## Calculated maximum gap near the Fermi level and defect formation energy for point defects in crystals that contain caesium

This table covers 17 point defects in crystals that contain caesium. It shows maximum gap near the Fermi level and defect formation energy. Each value is a PBE result from Quantum ESPRESSO.

```
crystal,crystal structure,defect,max. gap near the Fermi level (eV),defect formation energy (eV)
CsCdF3,cubic perovskite,"Cs vacancy, cell of 39 atoms",3.3,5.7
CsMgCl3,P6_3/mmc,"Cs interstitial, cell of 31 atoms",4.0,2.5
CsPt2Se3,R-3m,"Pt-on-Se antisite, cell of 24 atoms",1.0,2.4
Cs3As5O9,P31m,"O vacancy (2-fold site), cell of 33 atoms",1.6,3.3
CsAlO2,Fd-3m,"Al interstitial, cell of 33 atoms",1.7,6.0
Cs3RbCl4,Cmmm,"Rb-on-Cs antisite (site 2 of 2), cell of 32 atoms",4.9,0.1
Cs2HgPdI6,I4/mmm,"Hg vacancy, cell of 39 atoms",0.3,1.4
Cs2PdCl4,P4/mmm,"Cl vacancy, cell of 27 atoms",1.7,2.3
Cs5AgSe3,P-62m,"Ag-on-Cs antisite (3-fold site), cell of 27 atoms",0.9,1.6
Cs2SnCl6,Fm-3m,"H interstitial, cell of 37 atoms",2.0,1.0
Cs2Se5,P2_12_12_1,"Se vacancy (site 5 of 5), cell of 27 atoms",1.0,-0.7
CsK3Cl4,Pm-3m,"K-on-Cs antisite, cell of 32 atoms",4.6,-0.3
CsI,CsCl type,"Cu interstitial, cell of 33 atoms",2.2,3.0
CsCaF3,cubic perovskite,"Ca-on-Cs antisite, cell of 35 atoms",5.7,1.5
Cs4CdHgTe2,R-3m,"Te vacancy, −2% biaxial strain in the (0001) plane, cell of 31 atoms",1.3,3.0
CsAuSe,Cmcm,"Cs-on-Au antisite, cell of 24 atoms",1.7,-0.2
CsClO4,F-43m,"Cs vacancy, cell of 23 atoms",5.5,5.8
```

The Ca-on-Cs antisite in CsCaF3 has the largest maximum gap near the Fermi level in the table, at 5.7 eV. The Hg vacancy in Cs2HgPdI6 has the smallest maximum gap near the Fermi level, at 0.3 eV. In this table, maximum gap near the Fermi level and defect formation energy show no clear relation. Of the crystals listed, 6 contain chlorine. On average their maximum gap near the Fermi level is 3.8 eV, against 1.9 eV for the rest.